Calculated band gap and ionisation energy of films that contain rubidium

We calculated the band gap and ionisation energy of 13 films that contain rubidium. The method was HSE06, and the program was VASP. We did not relax the structures again. They had been relaxed with PBEsol before.

| crystal | crystal structure | film | band gap (eV) | ionisation energy (eV) |
|---|---|---|---|---|
| RbHfAgTe3(001) | P2_1/m | 10.0 Å | 1.48 | 5.5 |
| RbKZn2P2(11-20) | – | 8 Å, Rb at the surface | 2.04 | 3.8 |
| RbAg2Br3(001) | – | 10 Å, Ag at the surface | 2.62 | 7.5 |
| RbLiSe(100) | P4/nmm | 6.8 Å | 2.68 | 4.6 |
| RbAuS(100) | – | 10 Å, Au at the surface | 2.91 | 4.8 |
| Rb2CaH3F(001) | – | 15 Å, F at the surface | 3.72 | 4.4 |
| Rb2CaH4(001) | – | 15 Å, H at the surface | 4.04 | 4.8 |
| RbI(110) | CsCl type | 15.4 Å | 4.20 | 5.6 |
| RbBr(110) | CsCl type | 17.3 Å | 4.66 | 5.8 |
| Rb2CaH3Cl(001) | – | 15 Å, Cl at the surface | 4.77 | 5.9 |
| CsRbCl2(001) | – | 14 Å, Rb at the surface | 5.88 | 7.0 |
| CsRbTiF6(11-20) | P3m1 | 6.0 Å | 7.17 | 9.2 |
| CsRbSnF6(11-20) | P3m1 | 6.2 Å | 7.55 | 9.5 |

The band gap and the ionisation energy tend to rise together. A larger band gap usually comes with a higher ionisation energy. Compare Rb2CaH3F(001) and RbHfAgTe3(001): band gap 3.72 eV and 1.48 eV, ionisation energy 4.4 eV and 5.5 eV. Here the crystal with the larger band gap has the lower ionisation energy, against the trend. Of the crystals here, 3 contain caesium. For them the mean band gap is 6.87 eV, against 3.31 eV for the others.